Results for crystals that contain silicon: minimum optical phonon frequency and longitudinal speed of sound

Each of the 7 crystals that contain silicon below was calculated with SevenNet-l3i5 in SevenNet, and the table gives the resulting minimum optical phonon frequency and longitudinal speed of sound.

```
crystal	structure	min. optical phonon at Γ (cm⁻¹)	longitudinal speed of sound (km/s)
Ti4W3MoSi8	Pm	81	6.07
Ni3IrSi4	Pm	106	5.63
ZrNiSi2	Pmn2_1	92	5.62
Ta3Si5Ge	C2	103	5.38
Si3Ge7	Imm2	71	5.28
Ni6Ir2Si3Ge	Pm	69	4.82
Ir2SiGe	Pmn2_1	71	4.18
```

In most cases a crystal whose longitudinal speed of sound is higher than another's also has a minimum optical phonon frequency that is higher. Compare Ti4W3MoSi8 and Ta3Si5Ge: the longitudinal speed of sound is 6.07 km/s for Ti4W3MoSi8 and 5.38 km/s for Ta3Si5Ge, while the minimum optical phonon frequency is 81 cm⁻¹ and 103 cm⁻¹. So here the higher longitudinal speed of sound goes with the lower minimum optical phonon frequency. The longitudinal speed of sound is highest for Ti4W3MoSi8 (6.07 km/s) and lowest for Ir2SiGe (4.18 km/s). Taking only the 4 crystals that contain germanium, the mean longitudinal speed of sound comes to 4.92 km/s, against 5.77 km/s for the remaining ones.